# Results for crystals that contain germanium: mean nearest-neighbour distance and formation energy

The table lists the mean nearest-neighbour distance and formation energy of 18 crystals that contain germanium, which we calculate with PBE in VASP.

\begin{tabular}{lrrr}
\hline
crystal & structure & mean nearest-neighbour distance (Å) & formation energy (eV/atom) \\
\hline
Hf2SiGeO8 & Immm & 1.886 & -2.717 \\
ZrGeO4 & Pmmm & 1.991 & -2.402 \\
HfSiGe2O8 & P2 & 1.841 & -2.279 \\
GeTe2O6 & P2\_1/c & 1.912 & -1.241 \\
Cu2GeSnO6 & R3 & 1.981 & -1.073 \\
Ca5Ge3H & I4/mcm & 2.577 & -0.633 \\
MgGeN2 & P2\_1/c & 1.923 & -0.525 \\
ZrPd2PtGe2 & P2/m & 2.645 & -0.507 \\
TiGe & NiAs type & 2.629 & -0.420 \\
TiCo6Si3Ge3 & P3m1 & 2.392 & -0.410 \\
YMn6Ge4Sn2 & P-6m2 & 2.654 & -0.204 \\
FeNiGe & P6\_3/mmc & 2.420 & -0.156 \\
Si11Ge & Cm & 2.370 & 0.006 \\
Si5Ge5Sn2 & P3m1 & 2.464 & 0.097 \\
Si21GeSn2 & Cmm2 & 2.386 & 0.143 \\
Ge2Sn3Pb & P3m1 & 2.763 & 0.156 \\
Ge2Sn & I4/mmm & 2.940 & 0.235 \\
GaGe3 & Fm-3m & 2.923 & 0.272 \\
\hline
\end{tabular}

The formation energy spans from -2.717 eV/atom for Hf2SiGeO8 to 0.272 eV/atom for GaGe3. In most cases a higher formation energy comes with a larger mean nearest-neighbour distance. A case that does not fit is the comparison of Si21GeSn2 (formation energy 0.143 eV/atom, mean nearest-neighbour distance 2.386 Å) with ZrPd2PtGe2 (formation energy -0.507 eV/atom, mean nearest-neighbour distance 2.645 Å), where the higher formation energy is accompanied by a smaller mean nearest-neighbour distance. Grouping the 5 crystals that contain oxygen gives a mean formation energy of -1.942 eV/atom. Outside this group the mean is -0.150 eV/atom.